The following table summarises the lattice parameter a and elastic constant C11 obtained so far for 13 crystals with the bcc structure. Every value comes from a calculation with PBEsol, run in GPAW.

```
crystal,a (Å),C11 (GPa)
Cs,6.0060,2.34
Ba,4.8890,12.87
Ca,4.3285,13.92
Tl,3.8358,42.16
Sc,3.6262,54.56
Mg,3.5543,35.58
Zr,3.5142,90.22
Li,3.4441,14.82
Ag,3.2247,110.14
W,3.1539,547.15
Mo,3.1283,491.45
V,2.9666,286.77
Ni,2.7588,172.08
```

The table suggests that a larger lattice parameter a goes, more often than not, with a lower elastic constant C11. This tendency does not hold everywhere. Sc has a larger lattice parameter a than Li (3.6262 Å against 3.4441 Å), yet its elastic constant C11 of 54.56 GPa is higher than the 14.82 GPa of Li.